I ran PBE0@PBE calculations in GPAW 26.7.0 on 13 crystals of space group P2_1/m, and the table below collects their band gaps. All calculations start from structures relaxed with PBE+D3(BJ). Mean atomic masses come from the chemical formulas and are not part of the computed results.

```
crystal,mean atomic mass (u),band gap (eV)
LiHO,8,7.16
NaHO,13,5.95
NaHS,19,5.18
RbHO,34,5.71
SbPO4,36,6.02
Nb2O5,38,5.28
SbAsO4,43,5.12
MgSnO2,44,3.24
CdSnO2,66,1.73
HfS3,69,2.69
Sn2SeS3,69,2.19
NaGeI3,95,3.19
InBiSe3,112,1.29
```

On the whole, a larger band gap mostly comes with a lower mean atomic mass here. Compare NaGeI3 with CdSnO2: NaGeI3 has the larger band gap (3.19 eV versus 1.73 eV), but a mean atomic mass (95 u) that is higher than that of CdSnO2 (66 u).